# Table of formation energy, density and volume per atom for crystals that contain hafnium

Listed here are 12 crystals that contain hafnium with their formation energy, density and volume per atom. The values were calculated with PBE, using VASP. The column of mean atomic mass is fixed by the formula of each crystal and is not a computed result.

| crystal | structure | formation energy (eV/atom) | density (g/cm³) | volume per atom (Å³) | mean atomic mass (u) |
|---|---|---|---|---|---|
| Hf3W3CN5 | P3m1 | -0.74 | 14.6 | 11.0 | 97.42 |
| HfSiCN | Cm | -0.48 | 8.7 | 11.2 | 58.15 |
| Hf2VC3 | C2/m | -0.74 | 10.8 | 11.4 | 73.99 |
| ZrHf3Ta2N6 | C2 | -1.49 | 13.0 | 11.4 | 89.39 |
| Hf2Ta3WC6 | C2 | -0.66 | 14.0 | 11.5 | 96.31 |
| HfTi2Pb3O9 | P4/mmm | -2.38 | 8.8 | 13.2 | 69.32 |
| Sr2HfO4 | Pbam | -3.17 | 6.5 | 15.1 | 59.68 |
| HfGa6W | C2/m | -0.13 | 9.9 | 16.3 | 97.58 |
| MgHfZn4 | Pmma | -0.17 | 7.8 | 16.6 | 77.39 |
| Zr2HfWS8 | C2/m | -1.24 | 5.0 | 22.1 | 66.77 |
| ZrHf2Se6 | Immm | -0.97 | 7.2 | 23.5 | 102.45 |
| Ca2ZrHfS6 | R3 | -1.72 | 3.8 | 23.9 | 54.22 |

There is a general tendency for the volume per atom to be smaller in crystals with a higher density. The tendency does not hold for Hf2Ta3WC6 and HfSiCN. With a density of 14.0 g/cm³, Hf2Ta3WC6 exceeds HfSiCN (8.7 g/cm³), while its volume per atom of 11.5 Å³ is larger than the 11.2 Å³ of HfSiCN. Hf2Ta3WC6 takes up more volume per atom than HfSiCN, yet it is denser. The explanation is the mean atomic mass, 96.31 u for Hf2Ta3WC6 and 58.15 u for HfSiCN. Density being mean atomic mass divided by volume per atom, the heavier atoms outweigh the additional volume. Another exception concerns MgHfZn4 and Sr2HfO4. Of the two, MgHfZn4 has the higher density, 7.8 g/cm³ as opposed to 6.5 g/cm³, whereas its volume per atom is larger: 16.6 Å³ for MgHfZn4 and 15.1 Å³ for Sr2HfO4. That MgHfZn4 is denser than Sr2HfO4 while having the larger volume per atom is explained entirely by the heavier average mass of its atoms, 77.39 u compared with 59.68 u. Density is mean atomic mass over volume per atom.